**Calculated band gaps of crystals of space group Imm2 that contain chlorine**

Listed below are the calculated band gaps of 6 crystals of space group Imm2 that contain chlorine. The calculations were done with PBE+D3(BJ) in GPAW. The mean atomic mass in the table is not a result of the calculations. It follows directly from the chemical formula.

| crystal | mean atomic mass (u) | band gap (eV) |
|---|---|---|
| Au4Br3Cl | 133 | 1.827 |
| Au4BrCl3 | 122 | 1.756 |
| NbSbI4Cl4 | 86 | 0.233 |
| VTeBrCl | 73 | 0.000 |
| VSBrCl | 50 | 0.000 |
| VBrClO | 46 | 0.000 |

The mean band gap is 0.000 eV for the 3 crystals that contain vanadium and 1.272 eV for all other entries. Looking down the table, one sees that the band gap mostly follows the mean atomic mass: crystals with a higher mean atomic mass usually have a larger band gap.